## Overview of work function and density of states near the Fermi level in films that contain nitrogen

Values of work function and density of states near the Fermi level were calculated for 8 films that contain nitrogen using revPBE in GPAW and are tabulated here. The calculations use geometries relaxed earlier with PBE.

| crystal | crystal structure | film | work function (eV) | DOS within 0.2 eV of the Fermi level (states/eV per atom) |
|---|---|---|---|---|
| MnFe2N3(110) | – | 9 Å, Mn at the surface | 4.97 | 0.52 |
| Ti2NbN3(001) | I4/mmm | 12.9 Å | 3.00 | 0.48 |
| TiN(001) | rock salt | 6.4 Å | 2.75 | 0.40 |
| AlFe2N3(110) | – | 9 Å, Al at the surface | 4.31 | 0.40 |
| Ti2TaN3(110) | – | 9 Å, Ta at the surface | 4.03 | 0.45 |
| Ga2SbN(110) | – | 9 Å, N at the surface | 4.64 | 0.66 |
| Fe2NiN3(110) | – | 9 Å, Ni at the surface | 4.74 | 0.70 |
| FeN(110) | – | 9 Å, Fe at the surface | 4.86 | 0.66 |

- Splitting the table, the 3 crystals that contain titanium give a mean density of states near the Fermi level of 0.44 states/eV per atom and the others a mean of 0.59 states/eV per atom.
- The work function mostly increases along with the density of states near the Fermi level, with some exceptions.
- Compare Ti2NbN3(001) and AlFe2N3(110): the density of states near the Fermi level is 0.48 states/eV per atom for Ti2NbN3(001) and 0.40 states/eV per atom for AlFe2N3(110), so Ti2NbN3(001) has the higher density of states near the Fermi level. Its work function is nevertheless smaller, at 3.00 eV against 4.31 eV.